# Calculated volume per atom, Poisson's ratio and elastic constant C44 for crystals that contain calcium

Below are the calculated volume per atom, Poisson's ratio and elastic constant C44 of 7 crystals that contain calcium. The calculations used PET-OMat-S as implemented in UPET 0.3.1.

```
crystal      structure  volume per atom (Å³)  Poisson's ratio  C44 (GPa)
CaTe         rock salt                 32.76           0.2467         18
Ba2CaSi6         P-3m1                 24.23           0.2400         46
CaTe       zinc blende                 45.01           0.4436          5
CaCu4Sb12         Im-3                 25.52           0.3857         11
CaAuSb          P6_3mc                 25.45           0.2757         26
Na3CaYSe4        P-43m                 31.41           0.3713          9
Ca2TiVO6        P4/mmm                 11.58           0.3415         84
```

As a rule, though not without exceptions, the Poisson's ratio is lower for crystals whose elastic constant C44 is higher. The comparison of Ca2TiVO6 with CaTe (rock salt) runs against the tendency: the elastic constant C44 of Ca2TiVO6 is higher (84 GPa against 18 GPa), whereas its Poisson's ratio is higher (0.3415 against 0.2467). The Poisson's ratio ranges from 0.2400 for Ba2CaSi6 to 0.4436 for CaTe (zinc blende).